## Point defects in crystals that contain selenium: gap between filled and empty levels, maximum shift of a host atom and defect formation energy

We worked through 8 point defects in crystals that contain selenium in the unnamed code, computing the gap between filled and empty levels, maximum shift of a host atom and defect formation energy of each with r2SCAN+D3(BJ), and the results went into the table below.

```
crystal     crystal structure                                               defect  gap between filled and empty levels (eV)  max. shift of a host atom (Å)  defect formation energy (eV)
Se                     P3_221                     H interstitial, cell of 28 atoms                                     0.000                           0.31                           1.1
Mo4Te3Se4S               P3m1                          S vacancy, cell of 47 atoms                                     0.000                           0.10                           3.7
W2Mo3Se7S3                 Cm   W vacancy (next to 3 S and 3 Se), cell of 29 atoms                                     0.046                           0.48                           5.9
WMoSe2S2                 P3m1                     O interstitial, cell of 37 atoms                                     0.179                           1.65                           0.1
WMo3Se8                 P-6m2           Se vacancy (site 3 of 4), cell of 35 atoms                                     0.334                           0.07                           3.2
Mo2SeS3                    Pm  Mo vacancy (next to 4 S and 2 Se), cell of 35 atoms                                     0.196                           0.15                           7.0
MoSeS                   P-6m2          Mo vacancy (next to 6 Se), cell of 23 atoms                                     0.000                           0.07                           5.6
Zr2TiSe4S2               P3m1           Se vacancy (site 2 of 4), cell of 35 atoms                                     0.000                           0.04                           3.8
```

For defect formation energy, the range ran from 0.1 eV for the O interstitial in WMoSe2S2 up to 7.0 eV for the Mo vacancy in Mo2SeS3. The defect formation energies and maximum shifts of a host atom in the table did not line up in any clear way.

For the defects, we used neutral charge states and energies relative to the pure elements, with which atoms were exchanged.